**Crystals of four elements: Young's modulus and bulk modulus**

What follows is a table of 11 crystals of four elements. For each, the Young's modulus and bulk modulus come from calculations with MACE-MPA-0, carried out in MACE 0.3.16.

```
crystal	structure	Young's modulus (GPa)	bulk modulus (GPa)
TiWMoSi6	Fmm2	381	222.20
TiIrRuW	P4mm	156	217.14
ScTaV2Re2	Imm2	165	207.15
TaNbAl2O8	Cm	192	167.16
CaLaAlO4	I4mm	223	158.91
MgTiTa2O8	P2	193	156.38
CaCeZr2O7	Imma	192	142.06
Hf2TiNbSi4	Pmmm	130	135.69
Co2NiSn2S2	C2/m	136	97.74
InFeBi2O6	R3	99	94.53
Mg5MnTe4Se2	Cm	36	37.75
```

Crystals with a higher bulk modulus tend to have a higher Young's modulus as well. The tendency does not hold everywhere. Compared with MgTiTa2O8, TiIrRuW has a higher bulk modulus (217.14 GPa against 156.38 GPa) but a lower Young's modulus (156 GPa against 193 GPa). Likewise, when ScTaV2Re2 is compared with CaLaAlO4, the bulk modulus is higher for ScTaV2Re2 (207.15 GPa, against 158.91 GPa for CaLaAlO4), but the Young's modulus of ScTaV2Re2 is lower than that of CaLaAlO4, with 165 GPa against 223 GPa. Of all the crystals in the table, TiWMoSi6 has the highest Young's modulus, at 381 GPa, and Mg5MnTe4Se2 has the lowest, at 36 GPa.

A calculation of this sort does not reveal whether all of these crystals can be synthesised. Several may exist only on paper.